# Calculated gap between filled and empty levels and maximum atomic spin moment for point defects in crystals that contain nitrogen

We calculated the gap between filled and empty levels and maximum atomic spin moment of 9 point defects in crystals that contain nitrogen with TPSS, using VASP. The results are shown in the table below. The crystal structures used here were relaxed beforehand with a different method, PBEsol.

| crystal | crystal structure | defect | gap between filled and empty levels (eV) | max. spin moment of an atom (μB) |
|---|---|---|---|---|
| BN | Cmc2_1 | O-doped, +1.6% biaxial strain in the (11-20) plane, cell of 32 atoms | 0.44 | 0.398 |
| AlB3N4 | Amm2 | B vacancy (site 1 of 2), cell of 47 atoms | 0.38 | 0.493 |
| AlBN2 | P-4m2 | B vacancy, cell of 63 atoms | 0.32 | 0.386 |
| GaAlN2 | Cm | Ga vacancy (site 2 of 3), cell of 23 atoms | 0.12 | 0.514 |
| AlN | rock salt | Sn-doped, cell of 54 atoms | 0.06 | 0.328 |
| Si3Ge3N8 | C2 | N vacancy (site 4 of 4), cell of 27 atoms | 0.03 | 0.184 |
| SiGeSnN4 | Cc | In-doped, cell of 28 atoms | 0.00 | 0.141 |
| Sc2Al3InN6 | P31m | Ge-doped, cell of 36 atoms | 0.00 | 0.276 |
| InAlN2 | I-42d | Hg-doped, cell of 40 atoms | 0.00 | 0.118 |

The maximum atomic spin moment spans a range from 0.118 μB for Hg-doped InAlN2 up to 0.514 μB for the Ga vacancy in GaAlN2. These are the smallest and largest values in the table. In this table, a larger maximum atomic spin moment mostly comes with a larger gap between filled and empty levels. We should read this as a tendency, since not every pair of crystals follows it.

One exception is given by the Ga vacancy in GaAlN2 and O-doped BN, with values of maximum atomic spin moment of 0.514 μB and 0.398 μB and values of gap between filled and empty levels of 0.12 eV and 0.44 eV. Here the crystal with the larger maximum atomic spin moment, the Ga vacancy in GaAlN2, has the smaller gap between filled and empty levels. If we pick out the 3 crystals that contain boron, their mean maximum atomic spin moment comes to 0.426 μB. The others have a mean maximum atomic spin moment of 0.260 μB.